Below are 12 crystals that contain aluminium with their maximum zone-centre phonon frequency without LO shift and density. The values come from PW91 calculations in GPAW. With PW91, volumes generally come out a little too large, so the densities are slightly too low.

```
crystal               max. phonon at Γ, no LO shift (cm⁻¹)  density (g/cm³)
AlPt (CsCl type)                                       204            12.45
Al2Pt (antifluorite)                                   285             7.86
AlNi (CsCl type)                                       286             5.87
AlNi2W (Heusler)                                       293            10.55
TiAlNi2 (Heusler)                                      310             6.23
Al4SbAs3 (P-43m)                                       377             3.77
Al2AsP (R3m)                                           409             3.00
GaAlP2 (P3m1)                                          425             3.13
AlBAs2 (R3m)                                           620             4.17
GaAlN2 (P4/mmm)                                        648             5.63
GaAlN2 (R3m)                                           708             4.54
AlBPN (P3m1)                                           826             2.95
```

Of all the entries, AlBPN has the highest maximum zone-centre phonon frequency without LO shift, at 826 cm⁻¹. The lowest is that of AlPt, at 204 cm⁻¹. Crystals with a higher maximum zone-centre phonon frequency without LO shift mostly have a lower density.

The tendency does not hold for GaAlN2 (R3m) and Al2AsP. Although GaAlN2 (R3m) has the higher maximum zone-centre phonon frequency without LO shift of the two (708 cm⁻¹, 409 cm⁻¹), its density of 4.54 g/cm³ is higher than the 3.00 g/cm³ of Al2AsP. The mean maximum zone-centre phonon frequency without LO shift is 727 cm⁻¹ over the 3 crystals that contain nitrogen and 357 cm⁻¹ over the remainder.